For 9 crystals of space group Cm, the table gives the density, volume per atom, formation energy and band gap as calculated with r2SCAN+D3(BJ) in the unnamed code.

```
crystal	density (g/cm³)	volume per atom (Å³)	formation energy (eV/atom)	band gap (eV)
AsPN2F4	3.1	14.13	-1.5102	4.82
Li3AlGa2Se3S3	4.2	17.27	-1.1080	1.20
Ga2SbBr	4.9	29.12	-0.2787	0.94
ZrHf3Se3S5	6.0	23.62	-1.7614	0.88
BiSbTeSe2	6.8	29.92	-0.3101	0.49
Nb2W2MoS10	5.9	18.35	-1.1239	0.00
TaWMoS6	6.6	18.26	-1.1149	0.00
HfTiV2Si8	5.6	13.71	-0.4330	0.00
NbW2S6	6.6	18.27	-1.0925	0.00
```

- In most cases, a crystal with a higher density has a smaller band gap.
- Compare BiSbTeSe2 and Nb2W2MoS10: the density of BiSbTeSe2 is higher (6.8 g/cm³ against 5.9 g/cm³), but its band gap is larger (0.49 eV against 0.00 eV).
- Averaged over the 3 crystals that contain tungsten, the band gap is 0.00 eV. For the others it is 1.39 eV.

Whether every one of these crystals can actually be made is not settled by such calculations. Some exist only on paper.